For 8 point defects in crystals that contain oxygen, the table reports change in volume per atom, maximum gap near the Fermi level and distance to the site's neighbours. All entries come from PBEsol calculations run in the unnamed code.

| crystal | crystal structure | defect | change in volume (%) | max. gap near the Fermi level (eV) | mean distance to neighbours (Å) |
|---|---|---|---|---|---|
| Pb3O4 | Pbam | Al-doped, cell of 28 atoms | -5.934 | 0.6 | 1.999 |
| LiTaO3 | R3c | Cu-doped, cell of 70 atoms | 0.342 | 1.7 | 2.407 |
| LuGaO3 | P6_3cm | Sn-doped, cell of 30 atoms | 0.469 | 2.1 | 2.251 |
| BaNi2As2O8 | R-3 | Ge-doped, cell of 52 atoms | 0.595 | 0.9 | 1.779 |
| Ag2O3 | Fdd2 | 12.5% In | 0.872 | 0.2 | 2.158 |
| LaVO4 | I4_1/amd | Nb-doped, cell of 36 atoms | 1.463 | 3.2 | 1.838 |
| Si2N2O | Cmc2_1 | Nb-doped, cell of 40 atoms | 2.506 | 2.8 | 1.956 |
| Li6BrClO2 | P4/mmm | Mg-doped, cell of 30 atoms | 4.814 | 3.4 | 1.976 |

- Mg-doped Li6BrClO2 has the largest maximum gap near the Fermi level in the table, at 3.4 eV, and Ag2O3 with 12.5% In the smallest, at 0.2 eV.
- Sorting by change in volume per atom shows a tendency: the larger the change in volume per atom, the larger the maximum gap near the Fermi level, with some departures.
- Ag2O3 with 12.5% In and Cu-doped LiTaO3 run against this tendency: Ag2O3 with 12.5% In has the larger change in volume per atom of the two (0.872 % against 0.342 %), yet its maximum gap near the Fermi level is smaller (0.2 eV against 1.7 eV).